Interlayer binding energy and band gap of sheets that contain selenium

The table lists the interlayer binding energy and band gap of 9 sheets that contain selenium, calculated with r2SCAN+D3(BJ) in VASP 6.6.1.

| crystal | form | binding energy of the two layers (J/m²) | band gap (eV) |
|---|---|---|---|
| Ga2TeSe | parallel, Te over a hollow | 0.25 | 1.388 |
| NbTeSe | turned 180°, Se over Nb | 0.43 | 0.000 |
| SnSeS | turned 180°, Se over S | 0.17 | 0.981 |
| In2SeS | parallel, S over In | 0.25 | 1.627 |
| SnSe2 | parallel, Se over Sn | 0.26 | 0.880 |
| TiSe2 | turned 180°, Se over a deeper Se | 0.37 | 0.000 |
| GaInSe2 | turned 180°, Se over Se | 0.16 | 1.634 |
| BiSbTe2Se | turned 180°, Te over Sb | 0.31 | 0.714 |
| GaSe | turned 180°, Se over a hollow | 0.25 | 2.023 |

As a rule, where the interlayer binding energy is higher, the band gap is smaller. Exceptions exist. For In2SeS, the interlayer binding energy is 0.25 J/m² and the band gap 1.627 eV, for SnSeS they are 0.17 J/m² and 0.981 eV, so the interlayer binding energy of In2SeS is higher while its band gap is larger. The mean band gap is 1.682 eV among the 3 crystals that contain gallium and 0.700 eV among the rest.